Films with (110) faces that contain tellurium: surface energy and mean nearest-neighbour distance

The 12 films with (110) faces that contain tellurium in the table come with their surface energy and mean nearest-neighbour distance. These are MACE-MPA-0 results from MACE 0.3.16.

```
crystal,crystal structure,film,surface energy (J/m²),mean nearest-neighbour distance (Å)
GeSnTe2(110),P4/mmm,6.1 Å,0.1,2.841
MgCdTe2(110),I-42d,4.6 Å,0.2,2.760
InCuTe2(110),I-42d,6.5 Å,0.3,2.619
SnTe(110),rock salt,11.3 Å,0.3,3.086
SrCaTe2(110),P4/mmm,16.2 Å,0.3,3.231
GaCuTe2(110),I-42d,8.5 Å,0.3,2.578
CdTe(110),rock salt,6.4 Å,0.3,2.994
TaReTe2S2(110),Imm2,10.2 Å,0.4,2.495
La3PTe2(110),I4/mmm,12.7 Å,0.4,2.983
ZrGeTe4(110),Cmc2_1,7.7 Å,0.5,2.729
BaTe(110),rock salt,7.4 Å,0.5,3.486
Cr3Te(110),Fm-3m,8.3 Å,0.6,2.528
```

The largest mean nearest-neighbour distance in the table belongs to BaTe(110), at 3.486 Å. The smallest belongs to TaReTe2S2(110), at 2.495 Å. Knowing the mean nearest-neighbour distance tells little about the surface energy here. MgCdTe2(110) and ZrGeTe4(110) have nearly the same mean nearest-neighbour distance, 2.760 Å and 2.729 Å. Their surface energy differs clearly: 0.2 J/m² against 0.5 J/m².